Change in volume per atom and distance to the site's neighbours of point defects in crystals that contain scandium

The values of change in volume per atom and distance to the site's neighbours below were calculated, not measured. They cover 13 point defects in crystals that contain scandium and were obtained with SevenNet-l3i5 in SevenNet.

| crystal | crystal structure | defect | change in volume (%) | mean distance to neighbours (Å) |
|---|---|---|---|---|
| ScTe | P6_3/mmc | 6.25% Cl | −0.516 | 3.103 |
| ScAlBi2O6 | R-3 | Pb-doped, cell of 40 atoms | −0.097 | 2.650 |
| YScAlN3 | P3m1 | S-doped, cell of 24 atoms | 5.131 | 2.423 |
| YSc2InN4 | P4/mmm | O-doped, cell of 32 atoms | 0.251 | 2.404 |
| Y3Sc2Al2N7 | R3m | O-doped, cell of 42 atoms | 0.732 | 2.339 |
| ScAlO3 | R3c | 12.5% Pb | 6.852 | 2.312 |
| Sc2InN3 | C2/m | 16.7% C | 0.784 | 2.295 |
| Y2Sc3N5 | C2/m | 25% Zr | −1.836 | 2.285 |
| Sc7InN8 | P2/m | 14.3% Zr | 1.096 | 2.269 |
| ScN | zinc blende | 3.7% Mg | −0.434 | 2.149 |
| La3ScO6 | R3 | Hf-doped, cell of 30 atoms | −0.884 | 2.144 |
| YSc2Al2InN6 | P1 | 5.56% C | 0.403 | 2.134 |
| YScAlInO6 | R3 | Sn-doped, cell of 40 atoms | 3.119 | 2.095 |

Knowing the distance to the site's neighbours of a crystal here says little about its change in volume per atom. ScAlO3 with 12.5% Pb has the largest change in volume per atom in the table, at 6.852 %. Y2Sc3N5 with 25% Zr has the smallest, at −1.836 %.